For 7 crystals that contain ruthenium, the table gives the maximum atomic spin moment and degree of spin polarisation near the Fermi level as calculated with revPBE in GPAW 26.7.0. The calculations start from structures relaxed earlier with PBE. Unlike the other columns, the mean atomic mass is fixed by the formula alone.

```
crystal     structure  mean atomic mass (u)  max. spin moment of an atom (μB)  degree of spin polarisation (%)
AlCdCoRu         P4mm                    75                              0.92                            47.92
Ba2TaRuO6      P4/mmm                    65                              0.75                            37.51
CoNiPdRu         Pmmm                    81                              1.87                            18.32
MnCo2RuPb2      P-3m1                   115                              3.38                            17.41
AlCoRuGe         P4mm                    65                              0.46                            13.69
AlCoRuSn         P4mm                    76                              0.52                            12.29
Co2AgRu          P3m1                    82                              1.78                             9.23
```

On the whole, the mean atomic mass rises with the maximum atomic spin moment, though not in every case. An exception is AlCdCoRu: its maximum atomic spin moment is larger than that of AlCoRuSn (0.92 μB against 0.52 μB), yet its mean atomic mass is lower (75 u against 76 u). In the table, the largest maximum atomic spin moment belongs to MnCo2RuPb2 (3.38 μB) and the smallest maximum atomic spin moment to AlCoRuGe (0.46 μB).

Whether every one of these crystals can be made is not settled by such calculations. Some exist only on paper.